For 12 films with (100) faces, the table gives the mean nearest-neighbour distance and density of states near the Fermi level. The values come from calculations with PBEsol, carried out in the unnamed plane-wave code.

| crystal | crystal structure | film | mean nearest-neighbour distance (Å) | DOS within 0.2 eV of the Fermi level (states/eV per atom) |
|---|---|---|---|---|
| TiNbO4(100) | – | 13 Å, O at the surface | 1.9063 | 0.47 |
| VNi2(100) | Immm | 6.2 Å | 2.3858 | 1.16 |
| In2Bi2S3O(100) | – | 12 Å, O at the surface | 2.4353 | 0.16 |
| AlCoAg(100) | I4mm | 8.7 Å | 2.4573 | 0.91 |
| Hf2Ti2PtSi6Ge(100) | – | 9 Å, Pt at the surface | 2.5380 | 0.56 |
| Nb5W2(100) | I4/mmm | 4.8 Å | 2.6340 | 0.88 |
| In2Bi2TeS3(100) | – | 12 Å, Te at the surface | 2.6538 | 0.16 |
| CuAg2Sn(100) | P2_1/m | 9.8 Å | 2.6962 | 0.27 |
| ZrHfCu(100) | I4mm | 7.9 Å | 2.7408 | 1.01 |
| BaMg2Ge2(100) | – | 9 Å, Mg at the surface | 2.7914 | 0.31 |
| Hf2In5(100) | – | 10 Å, In at the surface | 2.9470 | 0.73 |
| Sn3Pb2Sb5(100) | – | 15 Å, Pb at the surface | 3.0217 | 0.45 |

CuAg2Sn(100) and ZrHfCu(100) have nearly the same mean nearest-neighbour distance, 2.6962 Å and 2.7408 Å. Their densities of states near the Fermi level differ clearly, at 0.27 states/eV per atom and 1.01 states/eV per atom. In these data, the mean nearest-neighbour distance and the density of states near the Fermi level appear unrelated. Of the crystals in the table, 3 contain indium. Their density of states near the Fermi level averages 0.35 states/eV per atom, against 0.67 states/eV per atom for the others.